### Calculated minimum direct gaps of crystals that contain nitrogen

This table covers 14 crystals that contain nitrogen. The columns give minimum direct gaps, calculated with MS2 in GPAW. The crystal structures were relaxed beforehand with PBEsol, a different method. The mean atomic mass is not a calculated result. It follows from the formula.

| crystal | minimum direct gap (eV) | mean atomic mass (u) |
|---|---|---|
| GaInN2 (P3m1) | 0.338 | 53 |
| GaInN2 (P-4m2) | 0.340 | 53 |
| Al2Ga2PN3 (Pm) | 0.594 | 33 |
| Al3Ga2InN6 (P3m1) | 1.261 | 35 |
| ScInN2 (R3m) | 1.351 | 47 |
| InAlN2 (Pm) | 2.020 | 42 |
| Sr2IN (R-3m) | 2.067 | 79 |
| Ge3N4 (I-43d) | 2.204 | 39 |
| Al5C3N (P6_3/mmc) | 2.383 | 21 |
| Ge3N4 (P31c) | 2.591 | 39 |
| LiMgN (half-Heusler) | 2.726 | 15 |
| ScAlN2 (R-3m) | 2.971 | 25 |
| Al2GaN3 (P3m1) | 3.230 | 28 |
| Al5GaN6 (P31m) | 4.085 | 24 |

Where the mean atomic mass is higher, the minimum direct gap is mostly smaller. Sr2IN does not follow this. Its mean atomic mass is higher than that of Al2Ga2PN3, 79 u against 33 u. Yet its minimum direct gap is larger: 2.067 eV against 0.594 eV. Al2GaN3 and Al5C3N likewise do not follow the tendency. For Al2GaN3, the mean atomic mass is 28 u. For Al5C3N, it is 21 u. The minimum direct gap is 3.230 eV for Al2GaN3 and 2.383 eV for Al5C3N. So Al2GaN3 has the higher mean atomic mass, but its minimum direct gap is larger. The crystals that contain indium number 5. Their minimum direct gap is 1.062 eV on average, against 2.539 eV for the others.